# Calculated values of lattice parameter a, shear modulus, minimum optical phonon frequency and elastic constant C11: crystals with the cubic perovskite structure

Calculated lattice parameter a, shear modulus, minimum optical phonon frequency and elastic constant C11 are given below for 9 crystals with the cubic perovskite structure. All values were obtained with MACE-MPA-0+D3(BJ) using MACE 0.3.16.

```
crystal   a (Å)  shear modulus (GPa)  min. optical phonon at Γ (cm⁻¹)  C11 (GPa)
TlPbI3   6.2034                    6                            -35.3       48.7
RbPbI3   6.2992                    6                            -36.7       40.8
MgTiO3   3.8229                   74                           -215.5      331.3
BaZrO3   4.2332                   89                            101.8      301.7
SrZrO3   4.1742                   91                            -77.8      331.7
CaTiO3   3.8634                  104                           -113.9      352.4
BaTiO3   4.0063                  112                           -199.8      304.1
SrTiO3   3.9174                  113                            -72.8      332.5
YAlO3    3.6850                  138                             54.5      376.7
```

There is a broad tendency for the elastic constant C11 to fall as the lattice parameter a rises, with some exceptions. SrTiO3 and MgTiO3 run against this trend. The lattice parameter a of SrTiO3 is larger (3.9174 Å versus 3.8229 Å), while its elastic constant C11 is higher (332.5 GPa versus 331.3 GPa). For MgTiO3 3.8229 Å, CaTiO3 3.8634 Å, SrTiO3 3.9174 Å, BaTiO3 4.0063 Å, which differ only in one element taken from successive rows of the same group, the lattice parameter a rises each time.

In this table of phonon frequencies, negative entries represent imaginary frequencies and point to an instability of the structure in its present form.